The table below lists the density of states near the Fermi level and maximum atomic spin moment of 16 point defects in crystals that contain iron. All values were calculated with LDA in SIESTA. All structures had been relaxed beforehand, using PBEsol.

<table>
<tr><th>crystal</th><th>crystal structure</th><th>defect</th><th>DOS within 0.4 eV of the Fermi level (states/eV per atom)</th><th>max. spin moment of an atom (μB)</th></tr>
<tr><td>KFeF3</td><td>I4/mcm</td><td>O interstitial, cell of 31 atoms</td><td>0.56</td><td>3.89</td></tr>
<tr><td>CaFeSO</td><td>P6_3mc</td><td>Fe vacancy, cell of 31 atoms</td><td>0.62</td><td>3.46</td></tr>
<tr><td>In2FeS4</td><td>spinel</td><td>Cl-doped, cell of 28 atoms</td><td>0.42</td><td>3.11</td></tr>
<tr><td>FeNiPd2</td><td>P2/m</td><td>Ni-on-Pd antisite (next to 4 Fe, 2 Ni and 6 Pd), cell of 32 atoms</td><td>1.05</td><td>2.97</td></tr>
<tr><td>FeNi6Pt</td><td>P4/mmm</td><td>16.7% Au</td><td>1.14</td><td>2.84</td></tr>
<tr><td>FeCoNiPt</td><td>P2/m</td><td>25% Zn</td><td>1.04</td><td>2.77</td></tr>
<tr><td>Cr2FeS4</td><td>spinel</td><td>Ti-doped, cell of 28 atoms</td><td>0.66</td><td>2.75</td></tr>
<tr><td>Li2FeNiO4</td><td>I-4m2</td><td>Ni vacancy, cell of 31 atoms</td><td>0.41</td><td>2.64</td></tr>
<tr><td>FeCo2B</td><td>Pnma</td><td>25% Mn</td><td>1.03</td><td>2.46</td></tr>
<tr><td>Fe3Ni2</td><td>P4/mmm</td><td>16.7% Co</td><td>1.04</td><td>2.41</td></tr>
<tr><td>FeAgO2</td><td>R-3m</td><td>14.3% Mn</td><td>0.62</td><td>2.27</td></tr>
<tr><td>Fe3Sn</td><td>P6_3/mmc</td><td>25% Pb</td><td>0.80</td><td>2.25</td></tr>
<tr><td>YScFe4</td><td>F-43m</td><td>Y vacancy, cell of 23 atoms</td><td>1.07</td><td>1.72</td></tr>
<tr><td>HfFeGe</td><td>P-62m</td><td>Ge vacancy (next to 6 Fe and 3 Hf), cell of 26 atoms</td><td>0.75</td><td>1.09</td></tr>
<tr><td>Fe3NiB4</td><td>Pm</td><td>25% C</td><td>0.71</td><td>0.67</td></tr>
<tr><td>LiFeP</td><td>P4/nmm</td><td>25% Cr</td><td>0.68</td><td>0.52</td></tr>
</table>

In this table, density of states near the Fermi level and maximum atomic spin moment show no clear relation to each other.